This table gives calculated electron affinity, band gap and ionisation energy for 11 films with (111) faces. The calculations used PBE0@PBE and were run in GPAW 26.7.0. The geometries come from an earlier relaxation with PBEsol.

```
crystal         crystal structure                              film  electron affinity (eV)  band gap (eV)  ionisation energy (eV)
SrF2(111)                fluorite                            10.0 Å                     0.7          9.195                   9.912
Li2Se(111)           antifluorite                             3.4 Å                     1.1          4.615                   5.727
Ca2OsH6(111)                Fm-3m                             8.3 Å                     0.6          4.465                   5.080
C(111)                    diamond                  18.5 Å, H-capped                     0.5          3.868                   4.331
Si(111)                   diamond                   9.4 Å, H-capped                     3.1          2.401                   5.503
Si3H(111)                       –   9 Å, H-capped, H at the surface                     3.2          2.348                   5.498
Si3Cl(111)                      –  9 Å, H-capped, Cl at the surface                     4.2          2.186                   6.388
Si3Br(111)                      –  9 Å, H-capped, Br at the surface                     3.9          2.156                   6.020
Si3F(111)                       –   9 Å, H-capped, F at the surface                     5.1          2.145                   7.233
Mg2Ge(111)                      –           11 Å, Mg at the surface                     2.3          1.531                   3.877
Mg4Be2Ge3(111)                  –           11 Å, Be at the surface                     4.0          1.399                   5.444
```

The largest band gap belongs to SrF2(111) (9.195 eV), the smallest to Mg4Be2Ge3(111) (1.399 eV). In most cases, a crystal with a larger electron affinity than another has the smaller band gap of the two. The tendency does not hold for Si3Cl(111) and Mg2Ge(111): Si3Cl(111) has the larger electron affinity of the two, 4.2 eV against 2.3 eV, but its band gap, 2.186 eV, is larger than that of Mg2Ge(111), 1.531 eV. In the case of SrF2(111) and C(111), too, the expected relation does not hold. The electron affinity of SrF2(111) is larger (0.7 eV versus 0.5 eV for C(111)), but the band gap of SrF2(111) is larger (9.195 eV versus 3.868 eV).